# Computed volume per atom, formation energy and maximum zone-centre phonon frequency without LO shift for crystals of space group Fd-3m

This table brings together 9 crystals of space group Fd-3m and reports their volume per atom, formation energy and maximum zone-centre phonon frequency without LO shift, which we compute with PBE in the unnamed code. We derive the mean atomic mass from the formula rather than from the calculations.

\begin{tabular}{lrrrr}
\hline
crystal & mean atomic mass (u) & volume per atom (Å³) & formation energy (eV/atom) & max. phonon at Γ, no LO shift (cm⁻¹) \\
\hline
CsS2O6 & 32.56 & 11.45 & -0.5675 & 716.24 \\
CsSe2O6 & 42.98 & 13.68 & -0.6526 & 509.14 \\
LiTe2O6 & 39.79 & 15.89 & -0.9323 & 563.14 \\
LiAl & 16.96 & 16.05 & -0.1894 & 359.74 \\
KTe2O6 & 43.37 & 16.10 & -1.1135 & 549.26 \\
CsTe2O6 & 53.79 & 16.43 & -1.1411 & 526.62 \\
NaAu & 109.98 & 20.58 & -0.2940 & 192.36 \\
NaSb & 72.38 & 28.26 & -0.1472 & 143.62 \\
Ge3Sb4 & 100.70 & 29.38 & 0.2974 & 174.87 \\
\hline
\end{tabular}

NaSb has the lowest maximum zone-centre phonon frequency without LO shift of the set and CsS2O6 the highest, with 143.62 cm⁻¹ and 716.24 cm⁻¹. The maximum zone-centre phonon frequency without LO shift and the volume per atom mostly move in opposite directions in this table. Compare KTe2O6 with CsSe2O6: the maximum zone-centre phonon frequency without LO shift of KTe2O6, 549.26 cm⁻¹, exceeds that of CsSe2O6, 509.14 cm⁻¹, yet the volume per atom of KTe2O6, 16.10 Å³, is larger than the 13.68 Å³ of CsSe2O6. A mean maximum zone-centre phonon frequency without LO shift of 572.88 cm⁻¹ characterizes the 5 crystals that contain oxygen, while the remaining crystals average 217.65 cm⁻¹. Replacing one element by the next in its group moves the maximum zone-centre phonon frequency without LO shift up at some steps and down at others: CsS2O6 716.24 cm⁻¹, CsSe2O6 509.14 cm⁻¹, CsTe2O6 526.62 cm⁻¹.